**The net spin moment per atom and density of states near the Fermi level of films with (001) faces**

The table below lists the net spin moment per atom and density of states near the Fermi level of 10 films with (001) faces, all calculated with PBEsol in FLEUR MaX-R8.1. The crystal structures had already been relaxed with PBE before these calculations were made.

\begin{tabular}{lrrrr}
\hline
crystal & crystal structure & film & net moment per atom (μB) & DOS within 0.2 eV of the Fermi level (states/eV per atom) \\
\hline
Co2Cu(001) & C2/m & 11.3 Å & 1.1 & 0.982 \\
FeMo2(001) & – & 13 Å, Mo at the surface & 0.7 & 0.906 \\
Fe5Co2(001) & – & 10 Å, Co at the surface & 2.3 & 0.999 \\
Fe2Ni3(001) & – & 13 Å, Ni at the surface & 1.5 & 0.983 \\
NdS(001) & rock salt & 5.8 Å & 1.9 & 7.621 \\
Fe(001) & bcc & 11.3 Å & 2.5 & 1.212 \\
ZnNiO2(001) & – & 8 Å, Zn at the surface & 0.5 & 0.182 \\
Fe2Co3(001) & I4/mmm & 7.1 Å & 2.1 & 0.732 \\
Sr2VO4(001) & I4/mmm & 19.2 Å & 0.1 & 0.359 \\
Fe3Co2(001) & – & 7 Å, Co at the surface & 2.3 & 1.021 \\
\hline
\end{tabular}

On the whole, crystals with a larger net spin moment per atom also have a higher density of states near the Fermi level, though the rule is not strict. The comparison of Fe5Co2(001) with NdS(001) goes against the trend. With 2.3 μB to 1.9 μB, Fe5Co2(001) has the larger net spin moment per atom, but with 0.999 states/eV per atom to 7.621 states/eV per atom, its density of states near the Fermi level is the lower of the two.

Fe2Co3(001) and Co2Cu(001) break the pattern too: Fe2Co3(001) has the larger net spin moment per atom (2.1 μB against 1.1 μB), yet its density of states near the Fermi level, at 0.732 states/eV per atom, is lower than that of Co2Cu(001) (0.982 states/eV per atom). Averaged over the 6 crystals that contain iron, the net spin moment per atom is 1.9 μB. For the others, it is 0.9 μB. Fe(001) has the largest net spin moment per atom in the table, 2.5 μB, and Sr2VO4(001) the smallest net spin moment per atom, 0.1 μB.